The following band gaps of 20 crystals that contain titanium come from calculations I ran in GPAW with PBEsol. All structures used here had first been relaxed with LDA. The mean atomic mass needs no calculation. I derived it from the formula of each crystal.

```
crystal                    mean atomic mass (u)  band gap (eV)
TiMo7 (C2/m)                              89.94          0.000
HfTiRu2N2 (P4mm)                          76.09          0.000
CsTiSeS (Pmm2)                            72.95          0.000
TiSnPb2O6 (P4/mmm)                        67.70          1.775
TiNbMn3Fe (Cmc2_1)                        60.24          0.000
HfTi3Si4 (Pm)                             54.30          0.000
TiPbO4 (Cmmm)                             53.18          0.930
TiMn2 (P6_3/mmc)                          52.58          0.000
TiSiGe (C2/c)                             49.53          0.000
ZrTiSi2 (Pmc2_1)                          48.82          0.000
HfTiO4 (I4_1/amd)                         48.39          3.688
ZrHfTi2O8 (C222)                          41.12          2.320
SrTiO3 (cubic perovskite)                 36.70          1.909
SrCaZrTiO6 (I-4)                          36.28          2.935
ZrTiO4 (Cmmm)                             33.85          2.201
Ti3SnO8 (C2/m)                            32.53          1.736
TiN (rock salt)                           30.94          0.000
TiO2 (rutile)                             26.62          1.902
Mg2TiGeO6 (R3)                            26.51          3.386
TiSiO4 (P-6m2)                            23.32          3.884
```

ZrTiSi2 and HfTiO4 have nearly the same mean atomic mass (48.82 u and 48.39 u) but clearly different band gap (0.000 eV and 3.688 eV). Where the mean atomic mass is higher, the band gap tends to be smaller. TiSnPb2O6 and TiN go against this: TiSnPb2O6 has the higher mean atomic mass of the two (67.70 u against 30.94 u), yet its band gap is larger (1.775 eV against 0.000 eV). Mean band gap: 2.424 eV for the 11 crystals that contain oxygen, 0.000 eV for the rest. Calculations of this kind do not show whether all of these crystals can be made, and some of them exist only on paper.